## Formation energy, density of states near the Fermi level and degree of spin polarisation near the Fermi level of crystals of three elements

The formation energy, density of states near the Fermi level and degree of spin polarisation near the Fermi level given here for 11 crystals of three elements were obtained by calculation, with PBEsol as the method and GPAW as the code.

| crystal | formation energy (eV/atom) | DOS within 0.2 eV of the Fermi level (states/eV per atom) | degree of spin polarisation (%) |
|---|---|---|---|
| Ti3VS6 (R-3) | -1.42 | 0.6 | 15.8 |
| CoNiMo6 (Pm-3) | 0.04 | 1.2 | 16.8 |
| MnHSe2 (Cmcm) | -0.20 | 0.5 | 35.5 |
| Co2AgIr (Pmm2) | 0.37 | 1.1 | 38.0 |
| Co2WSi (Heusler) | -0.09 | 1.4 | 47.3 |
| InFeO3 (R-3c) | -1.31 | 0.6 | 47.8 |
| FeNi2Pt (Imma) | -0.11 | 0.8 | 59.1 |
| FeNi2Pd (P4/mmm) | -0.05 | 0.8 | 59.7 |
| Co3Au3Sn2 (P-6m2) | 0.18 | 1.1 | 60.0 |
| CdCoO2 (P3m1) | -0.73 | 0.8 | 86.9 |
| VSnO4 (Cmmm) | -2.00 | 0.3 | 100.0 |

Among all entries, Co2WSi shows the highest density of states near the Fermi level and VSnO4 the lowest density of states near the Fermi level, with values of 1.4 states/eV per atom and 0.3 states/eV per atom respectively. Comparing the columns shows that a higher formation energy mostly accompanies a higher density of states near the Fermi level, even if the pattern has exceptions. Not every pair fits the tendency. The density of states near the Fermi level of Co2WSi (1.4 states/eV per atom) is higher than that of Co2AgIr (1.1 states/eV per atom), but the formation energy of Co2WSi, -0.09 eV/atom, is lower than the 0.37 eV/atom found for Co2AgIr. The 5 crystals that contain cobalt have a mean density of states near the Fermi level of 1.1 states/eV per atom, while the remaining crystals average 0.6 states/eV per atom.